# Table of maximum zone-centre phonon frequency without LO shift and elastic constant C12 for crystals that contain indium

This table contains 7 crystals that contain indium. Their maximum zone-centre phonon frequency without LO shift and elastic constant C12 were computed with PBE in the unnamed plane-wave code.

```
crystal     structure  max. phonon at Γ, no LO shift (cm⁻¹)  C12 (GPa)
Al2GaIn2P5        R3m                                437.01         44
ZnIn2Ag       Heusler                                 89.68         48
YInN2          P4/nmm                                578.89         57
Y2ScInN4       I4/mmm                                501.46         97
Sc3In2N5         R-3m                                604.56        104
ScInN2           P3m1                                549.09        110
AlInO3            R32                                649.25        157
```

As a rule, crystals whose elastic constant C12 is higher also have a higher maximum zone-centre phonon frequency without LO shift. One departure is seen for ZnIn2Ag, whose elastic constant C12 of 48 GPa is higher than the 44 GPa of Al2GaIn2P5, while its maximum zone-centre phonon frequency without LO shift of 89.68 cm⁻¹ is lower than the 437.01 cm⁻¹ of Al2GaIn2P5. Values of maximum zone-centre phonon frequency without LO shift extend from 89.68 cm⁻¹, calculated for ZnIn2Ag, up to 649.25 cm⁻¹, calculated for AlInO3. Crystals that contain nitrogen, 4 in number, average 558.50 cm⁻¹ in maximum zone-centre phonon frequency without LO shift, while the remaining crystals average 391.98 cm⁻¹.